For 8 crystals that contain tin, GFN1-xTB calculations in tblite 0.8.0 yield the maximum zone-centre phonon frequency without LO shift, elastic constant C33 and shear modulus shown in the table.

| crystal | max. phonon at Γ, no LO shift (cm⁻¹) | C33 (GPa) | shear modulus (GPa) |
|---|---|---|---|
| Si7SnC8 (P3m1) | 870.2 | 437 | 125.9 |
| Si9Sn (R3m) | 467.9 | 156 | 38.9 |
| Ge7Sn5 (R3) | 259.0 | 134 | 23.3 |
| Si2Ge7Sn (R3m) | 314.8 | 125 | 30.1 |
| Ge7Sn5 (P3) | 247.9 | 121 | 24.6 |
| Ge3Sn4Pb (P3m1) | 233.1 | 102 | 16.2 |
| SiGeSn3 (R3m) | 375.3 | 97 | 18.7 |
| Ge4Sn5Pb (R3m) | 238.2 | 92 | 17.3 |

In general, where the shear modulus is higher, the elastic constant C33 is higher too. Si2Ge7Sn and Ge7Sn5 (R3) go the other way. Si2Ge7Sn has the higher shear modulus, 30.1 GPa against 23.3 GPa, and still its elastic constant C33 is lower, 125 GPa against 134 GPa. Si7SnC8 has the highest elastic constant C33 in the table, at 437 GPa, and Ge4Sn5Pb the lowest, at 92 GPa.